### Point defects in crystals that contain germanium compared by maximum atomic spin moment and maximum gap near the Fermi level

Here we turn to 6 point defects in crystals that contain germanium. Their maximum atomic spin moment and maximum gap near the Fermi level, as calculated with vdW-DF-cx in SIESTA 5.4.2, are listed in the table that follows. The crystal structures used here had been relaxed beforehand with r2SCAN.

| crystal | crystal structure | defect | max. spin moment of an atom (μB) | max. gap near the Fermi level (eV) |
|---|---|---|---|---|
| GeO2 | P4_2/mnm | N-doped, cell of 24 atoms | 0.706 | 0.619 |
| Si3GeO8 | Immm | Fe-doped, cell of 36 atoms | 1.536 | 0.744 |
| MgGeO3 | R-3 | Au-doped, cell of 40 atoms | 0.484 | 1.671 |
| Ge3N4 | P6_3/m | Li-doped, cell of 42 atoms | 0.607 | 1.677 |
| TiGeO4 | I4_1/a | Nb-doped, cell of 24 atoms | 0.294 | 2.656 |
| K2GeF6 | P-3m1 | F vacancy, cell of 26 atoms | 0.491 | 3.324 |

We can see a general tendency here: where the maximum atomic spin moment is larger, the maximum gap near the Fermi level is mostly smaller. Looking closely, Fe-doped Si3GeO8 and N-doped GeO2 do not fit the pattern. The maximum atomic spin moment is 1.536 μB for Fe-doped Si3GeO8 and 0.706 μB for N-doped GeO2, while the maximum gap near the Fermi level is 0.744 eV for Fe-doped Si3GeO8 and 0.619 eV for N-doped GeO2, so the maximum gap near the Fermi level of Fe-doped Si3GeO8 is larger. The maximum gap near the Fermi level ranges from 0.619 eV for N-doped GeO2 up to 3.324 eV for the F vacancy in K2GeF6.